## Results for crystals that contain nickel: density, bulk modulus and shear modulus

We calculated the density, bulk modulus and shear modulus of 12 crystals that contain nickel with MACE-MPA-0, running MACE, and the values are set out in the table below.

```
crystal      structure  density (g/cm³)  bulk modulus (GPa)  shear modulus (GPa)
SrCaZn5Ni5        Cmm2            6.471               80.20                40.29
Al2NiW         Heusler            9.132              185.10                41.04
CoNi3Cu2Sn2         Pm            9.367              145.93                50.88
TaGaNi3Cu3        Pmmm           10.240              154.53                56.12
Ni5Au2            C2/m           12.630              164.28                58.41
TiNiSi4           R-3m            4.100              108.89                64.16
Fe3NiAg2Pt6       C2/m           15.078              196.17                74.52
NiPt            P4/mmm           15.732              223.29                84.78
HfCoNiSi2         Cmme            8.619              171.59                85.72
MnFe2Ni5          Cmmm            8.430              181.21                97.95
Co2Ni           P4/nmm            8.949              208.92               102.01
Fe3NiB4             Cm            7.137              232.55               141.53
```

Crystals with a higher shear modulus tended to have a higher bulk modulus as well. An exception was found in TiNiSi4 and Al2NiW. Although the shear modulus was higher for TiNiSi4 (64.16 GPa) than for Al2NiW (41.04 GPa), the bulk modulus of TiNiSi4 was lower: 108.89 GPa against 185.10 GPa.